**Crystals of space group Fmm2: computed volume per atom and density**

The table below covers 10 crystals of space group Fmm2. Its columns give the volume per atom and density. None of these values was measured. They come from HSE06 calculations in the unnamed plane-wave code. Mean atomic mass comes straight from the chemical formula, not from the calculations.

```
crystal       volume per atom (Å³)  density (g/cm³)  mean atomic mass (u)
SiGe4Sn3C8                   13.04             6.13                 48.18
AlB3As2P2                    14.63             3.85                 33.90
TiTa3Si2                     15.79            11.34                107.81
HfTa3Si2                     16.54            13.01                129.58
ZrTa3Si2                     16.67            11.46                115.04
ZrHfTa2Si2                   17.22            11.05                114.63
Al3BAs2P2                    19.09             3.30                 37.94
SrCuGe3                      20.15             6.08                 73.81
BaCuGe3                      21.26             6.54                 83.75
MgAg2GeSe2S2                 24.28             4.57                 66.84
```

The volume per atom spans a range from 13.04 Å³ for SiGe4Sn3C8 to 24.28 Å³ for MgAg2GeSe2S2. The volume per atom and the density do not follow each other in any clear way in this set. Remember how density is built. It is mean atomic mass (u) divided by volume per atom (Å³), times 1.6605 to convert to g/cm³. Here is a group series: TiTa3Si2 15.79 Å³, ZrTa3Si2 16.67 Å³, HfTa3Si2 16.54 Å³. Only one element is swapped, each time for the next one down. The volume per atom shows no steady trend. The mean volume per atom is 15.85 Å³ for the 5 crystals that contain silicon. It is 19.88 Å³ for all the others.